For 6 crystals of space group P6_3/mmc that contain tin we calculated the lattice parameters a with optB86b-vdW, using VASP, and collected the results in the table below. Unlike the other columns, the mean atomic mass does not come from the calculations but from the formula of each crystal.

| crystal | a (Å) | mean atomic mass (u) |
|---|---|---|
| Sn | 4.6488 | 119 |
| Na2SnPb | 5.4101 | 93 |
| Na2CdSn | 5.0168 | 69 |
| Cr3Sn | 5.5503 | 69 |
| SnC | 3.5866 | 65 |
| Na2MgSn | 5.0407 | 47 |

The mean atomic mass and the lattice parameter a do not follow each other in any clear way here.